For this report I calculated the effective electron mass, formation energy and density of 8 crystals that contain copper with r2SCAN+D3(BJ)-ATM, using the unnamed code, and the results are collected in the table. The mean atomic mass in the table is not a result of my calculations. It follows directly from the formula of each crystal.

```
crystal             mean atomic mass (u)  electron mass (mₑ)  formation energy (eV/atom)  density (g/cm³)
Ga2Cu2SeS3 (C2)                    55.21                0.15                       −0.71              4.8
Ga2Cu2Se3S (C2)                    66.94                0.11                       −0.61              5.4
GaCuSeS (Cc)                       61.08                0.13                       −0.66              5.1
Ga4Cu2P2Se3S (C2)                  61.41                0.12                       −0.57              5.0
ScIn2Cu3O6 (C2/m)                  46.77                0.62                       −1.74              5.8
Y2InCu3O6 (C2/m)                   48.27                0.75                       −2.16              5.5
LaCuO2 (P6_3/mmc)                  58.61                0.84                       −2.50              5.4
Na2LiCuTe2 (P-6m2)                 61.94                0.13                       −0.85              4.4
```

Crystals with a higher formation energy mostly have a smaller effective electron mass, though this is a tendency and not a strict rule. I noticed at least one case that does not fit. With −0.71 eV/atom, the formation energy of Ga2Cu2SeS3 is higher than the −0.85 eV/atom of Na2LiCuTe2, but the effective electron mass of Ga2Cu2SeS3 is larger, at 0.15 mₑ against 0.13 mₑ. I split the table into the 3 crystals that contain oxygen and the rest. The first group has a mean formation energy of −2.13 eV/atom, the second one of −0.68 eV/atom. Calculations of this kind say nothing about whether all of these crystals can be made, and a few of them have only been described on paper.